### Calculated maximum atomic spin moments for crystals that contain chlorine

The table lists maximum atomic spin moments for 11 crystals that contain chlorine, calculated with r2SCAN in the unnamed code. Geometry relaxation was done separately, with rVV10. The column of mean atomic mass was taken from the formulas, not computed.

| crystal | structure | max. spin moment of an atom (μB) | mean atomic mass (u) |
|---|---|---|---|
| FeClO | Pmmn | 3.810 | 35.8 |
| VCl3 | R-3 | 1.755 | 39.3 |
| CrCl3 | R-3 | 2.697 | 39.6 |
| FeCl3 | R-3 | 3.947 | 40.5 |
| TiGaCl6 | R3 | 0.765 | 41.3 |
| VMoCl6 | P-31m | 1.916 | 44.9 |
| MnPbCl6 | Pmma | 3.861 | 59.4 |
| Mg2FeBr5Cl | P3m1 | 3.600 | 59.9 |
| VSnAs2Cl2 | P2/m | 1.398 | 65.1 |
| FeNi2Br5Cl | P3m1 | 3.586 | 67.6 |
| Cd2FeBr5Cl | P3m1 | 3.618 | 79.5 |

The maximum atomic spin moment and the mean atomic mass do not follow each other in any clear way here. Similar maximum atomic spin moment does not mean similar mean atomic mass: Mg2FeBr5Cl and Cd2FeBr5Cl have 3.600 μB and 3.618 μB, yet 59.9 u and 79.5 u. The maximum atomic spin moment is largest for FeCl3 at 3.947 μB and smallest for TiGaCl6 at 0.765 μB. Mean maximum atomic spin moment: 3.712 μB for the 5 entries that contain iron, 2.065 μB for the rest.